This table gives computed volume per atom and density for 15 crystals of two elements. The calculations used LDA as implemented in SIESTA. We list the mean atomic mass for reference. It derives from the formula, not from the calculations.

| crystal | mean atomic mass (u) | volume per atom (Å³) | density (g/cm³) |
|---|---|---|---|
| SiSn3 (P-4m2) | 96.1 | 30.3 | 5.26 |
| GeSe (zinc blende) | 75.8 | 30.2 | 4.16 |
| InTe (C2/m) | 121.2 | 29.4 | 6.84 |
| AuBi4 (Ccce) | 206.6 | 28.7 | 11.94 |
| In2Se3 (R-3m) | 93.3 | 24.4 | 6.35 |
| Sb2S3 (P-3m1) | 67.9 | 23.7 | 4.76 |
| ZrTe (Pnma) | 109.4 | 23.5 | 7.73 |
| Si6Ge (R3m) | 34.4 | 20.2 | 2.83 |
| Li3P (P6/mmm) | 12.9 | 19.1 | 1.13 |
| LiCd7 (P-6m2) | 99.2 | 19.0 | 8.67 |
| LiAl7 (P-6m2) | 24.5 | 15.8 | 2.57 |
| TiAl (WC type) | 37.4 | 15.8 | 3.94 |
| Al5Mo3 (P4/mmm) | 52.8 | 14.7 | 5.98 |
| Cu3Sb (Fm-3m) | 78.1 | 14.1 | 9.23 |
| Ru3Si2 (P-3m1) | 71.9 | 13.6 | 8.81 |

In most cases, the crystals with a higher mean atomic mass also have a higher density. Compare SiSn3 with Ru3Si2. The mean atomic mass is higher for SiSn3 (96.1 u against 71.9 u). The density is lower for SiSn3 (5.26 g/cm³ against 8.81 g/cm³).

The lower density of SiSn3 compared with Ru3Si2 arises from the room its atoms take up. Its volume per atom is 30.3 Å³, compared with 13.6 Å³ for Ru3Si2. This outweighs the heavier atoms of SiSn3, since density is the ratio of mass to volume. AuBi4 has the highest density in the table, at 11.94 g/cm³. Li3P has the lowest, at 1.13 g/cm³.